The table lists the effective electron mass, effective hole mass, c-axis lattice thermal conductivity at 300 K and volume per atom of 8 crystals that contain sulfur. All values were calculated with r2SCAN in the unnamed code.

| crystal | structure | electron mass (mₑ) | hole mass (mₑ) | c-axis lattice thermal conductivity at 300 K (W/(m K)) | volume per atom (Å³) |
|---|---|---|---|---|---|
| Zn2AlCuS4 | I-42m | 0.217 | 0.779 | 12.4 | 18.96 |
| Mg2Zn2CdS5 | I-4m2 | 0.237 | 0.638 | 6.6 | 21.90 |
| Zn4Te2SeS | P3m1 | 0.153 | 0.296 | 6.6 | 24.79 |
| Cd4Te2SeS | P3m1 | 0.099 | 0.254 | 3.0 | 31.02 |
| Mg2Zn2TeS3 | P3m1 | 0.207 | 0.456 | 4.1 | 23.39 |
| MgAg2SnS4 | I-42m | 0.197 | 0.472 | 0.8 | 23.89 |
| Zn3Te2S | P3m1 | 0.161 | 0.255 | 7.6 | 25.49 |
| MgZn4S5 | I-4m2 | 0.210 | 0.493 | 13.0 | 20.16 |

The volume per atom and the effective hole mass tend to move in opposite directions. This holds for most entries. Mg2Zn2CdS5 does not fit this pattern when set beside MgZn4S5. Its volume per atom is larger, 21.90 Å³ against 20.16 Å³. Its effective hole mass is larger, 0.638 mₑ against 0.493 mₑ.